**Calculated formation energy, volume per atom and density for crystals of space group R3m**

Here we have 14 crystals of space group R3m, and the table gives their formation energy, volume per atom and density as we calculate them with PBE in the unnamed code. The formula alone fixes the mean atomic mass, so that column needs no calculation.

| crystal | formation energy (eV/atom) | mean atomic mass (u) | volume per atom (Å³) | density (g/cm³) |
|---|---|---|---|---|
| BaTi2PbO6 | -2.696 | 53.63 | 13.159 | 6.8 |
| SrCaNCl | -1.491 | 44.29 | 21.340 | 3.4 |
| ZrHf2SnS8 | -0.972 | 68.62 | 21.413 | 5.3 |
| Mg4Si3SnN8 | -0.629 | 25.77 | 11.852 | 3.6 |
| Li4CuAgAs2 | -0.475 | 43.63 | 14.671 | 4.9 |
| TaNbSiC | -0.429 | 78.49 | 14.225 | 9.2 |
| TiAlWC | -0.413 | 67.67 | 13.737 | 8.2 |
| TiCoNi3Si10 | -0.364 | 37.58 | 13.911 | 4.5 |
| Ga5Sb2As3 | -0.243 | 81.69 | 26.221 | 5.2 |
| InTl3CdAs4Se | -0.083 | 121.90 | 31.226 | 6.5 |
| Si5Sn3 | 0.162 | 62.07 | 25.981 | 4.0 |
| Si4Ge2SnC3 | 0.411 | 41.23 | 15.726 | 4.4 |
| Zr2Si3Sn2C3 | 0.484 | 54.02 | 17.460 | 5.1 |
| TaBC2 | 0.515 | 53.95 | 10.515 | 8.5 |

If we plot formation energy against mean atomic mass for these crystals, we get no clear pattern.